Computed shear modulus, elastic constant C13, mean nearest-neighbour distance and density of crystals of space group R3m

The table lists the shear modulus, elastic constant C13, mean nearest-neighbour distance and density of 9 crystals of space group R3m, calculated at the SevenNet-0+D3(BJ) level with SevenNet. Whether all of these crystals can actually be made is not determined by calculations of this type, and some exist only in theory.

\begin{tabular}{lrrrr}
\hline
crystal & shear modulus (GPa) & C13 (GPa) & mean nearest-neighbour distance (Å) & density (g/cm³) \\
\hline
Si6SnC7 & 105.14 & 110.06 & 1.900 & 3.978 \\
AlInCdO4 & 31.61 & 127.43 & 2.005 & 6.044 \\
AlGa4P5 & 27.20 & 56.58 & 2.356 & 3.795 \\
AlHgAsSe & 18.27 & 43.59 & 2.462 & 6.210 \\
Al2Ga2SbAs3 & 22.63 & 40.33 & 2.466 & 4.617 \\
InSbTe2S & 7.49 & 32.31 & 2.858 & 6.253 \\
Bi2Se3 & 14.16 & 31.93 & 2.902 & 7.658 \\
BiSbTe2Se & 11.88 & 32.52 & 2.980 & 7.155 \\
Bi2Te3 & 9.85 & 27.87 & 3.099 & 7.879 \\
\hline
\end{tabular}

The elastic constant C13 ranges from 27.87 GPa for Bi2Te3 to 127.43 GPa for AlInCdO4. The data indicate an inverse tendency: where the mean nearest-neighbour distance is larger, the elastic constant C13 is mostly lower. One departure from the trend concerns AlInCdO4 and Si6SnC7: the mean nearest-neighbour distance of AlInCdO4 is larger (2.005 Å versus 1.900 Å), yet its elastic constant C13 (127.43 GPa) is higher than that of Si6SnC7 (110.06 GPa). The mean elastic constant C13 is 30.77 GPa for the 3 crystals that contain bismuth and 68.38 GPa for all others.